We report the maximum atomic spin moments of 7 crystals of space group C2/m. The values were obtained from r2SCAN+rVV10 calculations in the unnamed code. The calculations used structures that had previously been relaxed with PBEsol. The column for mean atomic mass is derived from the formula, not from the calculations.

| crystal | max. spin moment of an atom (μB) | mean atomic mass (u) |
|---|---|---|
| Ti2MnSe2S2 | 3.78 | 53.25 |
| TiCr2S4 | 2.68 | 40.01 |
| Mn2PdIr | 3.67 | 102.13 |
| Na2Cu2MoO6 | 0.63 | 33.18 |
| Mn2CuIr | 3.42 | 91.41 |
| TiV3O8 | 0.86 | 27.39 |
| Mn2NiIr | 3.28 | 90.20 |

The largest maximum atomic spin moment in the table belongs to Ti2MnSe2S2, at 3.78 μB, and the smallest maximum atomic spin moment to Na2Cu2MoO6, at 0.63 μB. A higher mean atomic mass generally goes with a larger maximum atomic spin moment, although not in every case. Mn2CuIr and Ti2MnSe2S2 run against this tendency. Mn2CuIr has the higher mean atomic mass of the two (91.41 u against 53.25 u), yet its maximum atomic spin moment is smaller (3.42 μB against 3.78 μB). A mean maximum atomic spin moment of 3.54 μB is found for the 4 crystals that contain manganese, while the other crystals average 1.39 μB.